## Crystals that contain titanium: Debye temperature, volume per atom and minimum direct gap

Using r2SCAN in the unnamed code, we calculated the Debye temperature, volume per atom and minimum direct gap of 7 crystals that contain titanium, and the results are listed below.

```
crystal              elastic Debye temperature (K)  volume per atom (Å³)  minimum direct gap (eV)
TiZnCu2Se2S2 (Fmm2)                         262.71                  20.3                     0.80
ZrTiPb2O6 (R3m)                             283.87                  13.5                     3.17
HfTi2Pb3O9 (Cm)                             315.96                  13.3                     3.01
TiC (zinc blende)                           499.24                  13.1                     0.70
Ca2TiSnO6 (Pmm2)                            498.19                  12.5                     3.70
BaTi2PbO6 (Fm-3m)                           561.70                  12.5                     2.28
Li8TiO6 (P6_3cm)                            741.34                   9.4                     4.71
```

On the whole, volume per atom and Debye temperature pull in opposite directions here: where the volume per atom is larger, the Debye temperature is usually lower. Exceptions exist. Take TiC: its volume per atom, 13.1 Å³, is larger than that of Ca2TiSnO6, 12.5 Å³. Yet its Debye temperature, 499.24 K, is higher than that of Ca2TiSnO6, 498.19 K. The highest Debye temperature in the table belongs to Li8TiO6 (741.34 K). The lowest Debye temperature belongs to TiZnCu2Se2S2 (262.71 K).